Effective electron mass and effective hole mass of crystals of two elements

This table covers 10 crystals of two elements and gives effective electron mass and effective hole mass for each. The values come from GLLB-SC calculations run in GPAW. Before these calculations, each structure was relaxed with PBEsol.

| crystal | electron mass (mₑ) | hole mass (mₑ) |
|---|---|---|
| TiO2 (C2/m) | 2.841 | 3.714 |
| SbO2 (C2/c) | 0.830 | 1.673 |
| ZnF2 (P3_121) | 0.616 | 2.690 |
| SiO2 (rutile) | 0.453 | 1.275 |
| Al2O3 (C2/m) | 0.428 | 5.120 |
| SrSe (rock salt) | 0.407 | 0.520 |
| SiTe2 (I-42d) | 0.390 | 0.394 |
| Si3Ge (P3m1) | 0.282 | 0.226 |
| ZnS (wurtzite) | 0.207 | 0.456 |
| ZnTe (wurtzite) | 0.105 | 0.273 |

At the top for effective hole mass stands Al2O3, with 5.120 mₑ. At the bottom stands Si3Ge, with 0.226 mₑ. Crystals with a larger effective hole mass tend to have a larger effective electron mass.

Al2O3 breaks the tendency. With 5.120 mₑ, its effective hole mass is larger than the 1.673 mₑ of SbO2. Its effective electron mass of 0.428 mₑ is smaller than the 0.830 mₑ of SbO2. The crystals that contain oxygen, 4 of them, have a mean effective hole mass of 2.946 mₑ. For those that do not, it is 0.760 mₑ.